Here we look at 18 point defects in crystals that contain tellurium. For each one, the substitution energy, distance to the site's neighbours and change in volume per atom were computed with r2SCAN, using the unnamed code, and the results are collected in the table.

| crystal | crystal structure | defect | substitution energy (eV) | mean distance to neighbours (Å) | change in volume (%) |
|---|---|---|---|---|---|
| GeTe | R3m | Rh-doped, cell of 32 atoms | 0.480 | 2.81 | -4.8 |
| Hg3TeS2 | P3m1 | Zn-doped, cell of 24 atoms | -0.959 | 2.48 | -2.1 |
| In2SnTe | I-42d | Zn-doped, cell of 32 atoms | 0.583 | 2.69 | -2.1 |
| GaTe | rock salt | P-doped, cell of 32 atoms | 0.610 | 2.65 | -2.0 |
| SrGa2Te4 | Cccm | Ag-doped, cell of 28 atoms | 4.946 | 3.65 | -1.8 |
| Cd5Te2SeS2 | R3m | As-doped, cell of 30 atoms | 1.330 | 2.58 | -1.7 |
| HgTe | P3_221 | Sb-doped, +2.25% biaxial strain in the (0001) plane, cell of 24 atoms | 0.918 | 2.71 | -1.2 |
| CdHg4Te5 | I-4m2 | Ag-doped, cell of 30 atoms | 0.574 | 2.77 | -1.1 |
| ThBaTe4 | C2/m | S-doped, cell of 36 atoms | -0.252 | 2.47 | -0.9 |
| CuAgHgGeTe4 | I-4 | Cd-doped, cell of 40 atoms | -0.628 | 2.86 | 0.0 |
| GeSnSb2Te5 | Cm | Br-doped, cell of 36 atoms | -0.840 | 3.17 | 0.4 |
| Mg2AlAgTe4 | I-42m | Cd-doped, cell of 40 atoms | 1.272 | 2.81 | 0.9 |
| GaAgTe2 | I-42d | Hg-doped, cell of 32 atoms | 1.154 | 2.81 | 0.9 |
| Cd3Hg3Te4Se2 | Cm | Sb-doped, cell of 24 atoms | 1.746 | 2.75 | 1.2 |
| NbAu3Te4 | P-43m | Mg-doped, cell of 32 atoms | -0.325 | 2.75 | 1.4 |
| ThSbTe | P4/nmm | Ba-doped, cell of 24 atoms | -0.932 | 3.44 | 1.9 |
| ZnTe | zinc blende | Sc-doped, cell of 32 atoms | -0.197 | 2.82 | 2.3 |
| LaBiTeO2 | I4mm | Pb-doped, cell of 25 atoms | 0.015 | 2.52 | 2.9 |

Plotting change in volume per atom against substitution energy for these crystals would give no clear trend. Start by finding the ends of the range. Ag-doped SrGa2Te4 has the highest substitution energy in the table, 4.946 eV, and Zn-doped Hg3TeS2 has the lowest substitution energy, -0.959 eV.